Below are 10 point defects in crystals that contain sulfur with their change in volume per atom and distance to the site's neighbours, all calculated with r2SCAN+SOC using the unnamed code.

```
crystal     crystal structure                      defect  change in volume (%)  mean distance to neighbours (Å)
ScS                 rock salt  Te-doped, cell of 32 atoms                  2.84                           2.8239
ZnS               zinc blende  Br-doped, cell of 32 atoms                  3.31                           2.6684
Cd3Hg2SeS4              I-4m2  Sb-doped, cell of 30 atoms                  2.04                           2.6490
TiS                 NiAs type  Zr-doped, cell of 36 atoms                  1.26                           2.5469
CuInS2                  I-42d                      25% Cd                  6.63                           2.5464
CuSbS2                   Pnma  Ge-doped, cell of 32 atoms                  0.11                           2.5121
CdHgTeS                 P-4m2                      25% Ga                 -0.87                           2.4994
CdS               zinc blende  Sc-doped, cell of 32 atoms                  0.97                           2.4674
PtS                  P4_2/mmc  Li-doped, cell of 32 atoms                  0.29                           2.3798
CdCu2GeS4              Pmn2_1  Ga-doped, cell of 32 atoms                  0.09                           2.2786
```

Crystals with a larger distance to the site's neighbours mostly have a larger change in volume per atom. The tendency does not hold for Te-doped ScS against CuInS2 with 25% Cd. With a distance to the site's neighbours of 2.8239 Å against 2.5464 Å, Te-doped ScS still has a change in volume per atom of 2.84 %, which is smaller than the 6.63 % of CuInS2 with 25% Cd. The tendency fails for Ge-doped CuSbS2 and Sc-doped CdS too. With 2.5121 Å against 2.4674 Å, the distance to the site's neighbours of Ge-doped CuSbS2 is larger, yet its change in volume per atom, 0.11 %, is smaller than the 0.97 % found for Sc-doped CdS. The change in volume per atom ranges from -0.87 % for CdHgTeS with 25% Ga to 6.63 % for CuInS2 with 25% Cd.